**The ionisation energy, electron affinity and band gap of films that contain arsenic**

We calculated the ionisation energy, electron affinity and band gap for 8 films that contain arsenic with HSEsol in VASP 6.6.1, and the results are listed below. The crystal structures themselves come from an earlier relaxation with PBEsol, a separate method.

```json
[
  {"crystal": "GaInAs2(100)", "crystal structure": "Pmn2_1", "film": "8.3 Å", "ionisation energy (eV)": 5.421, "electron affinity (eV)": 3.744, "band gap (eV)": 1.677},
  {"crystal": "GaAlAs2(11-20)", "crystal structure": "P3m1", "film": "10.0 Å", "ionisation energy (eV)": 5.748, "electron affinity (eV)": 3.812, "band gap (eV)": 1.936},
  {"crystal": "InAs(110)", "crystal structure": "–", "film": "9 Å, As at the surface", "ionisation energy (eV)": 5.351, "electron affinity (eV)": 3.871, "band gap (eV)": 1.481},
  {"crystal": "Al3In2As2P3(11-20)", "crystal structure": "R3m", "film": "8.1 Å", "ionisation energy (eV)": 5.913, "electron affinity (eV)": 3.985, "band gap (eV)": 1.928},
  {"crystal": "In20As3P15N2(11-20)", "crystal structure": "–", "film": "10 Å, N at the surface", "ionisation energy (eV)": 5.490, "electron affinity (eV)": 4.098, "band gap (eV)": 1.392},
  {"crystal": "CdGeAs2(110)", "crystal structure": "–", "film": "8 Å, As at the surface", "ionisation energy (eV)": 5.424, "electron affinity (eV)": 4.288, "band gap (eV)": 1.137},
  {"crystal": "Al2AsP(100)", "crystal structure": "Pmn2_1", "film": "9.9 Å", "ionisation energy (eV)": 6.040, "electron affinity (eV)": 4.571, "band gap (eV)": 1.469},
  {"crystal": "AlInSbAs(11-20)", "crystal structure": "R3m", "film": "6.5 Å", "ionisation energy (eV)": 5.373, "electron affinity (eV)": 4.655, "band gap (eV)": 0.718}
]
```

- The band gap runs from 0.718 eV for AlInSbAs(11-20) up to 1.936 eV for GaAlAs2(11-20).
- There is a tendency here: a larger electron affinity usually goes along with a smaller band gap.
- The trend is not followed by GaAlAs2(11-20) and GaInAs2(100). The electron affinity of GaAlAs2(11-20) is larger (3.812 eV, against 3.744 eV for GaInAs2(100)), while the band gap of GaAlAs2(11-20), at 1.936 eV, is larger than the 1.677 eV of GaInAs2(100).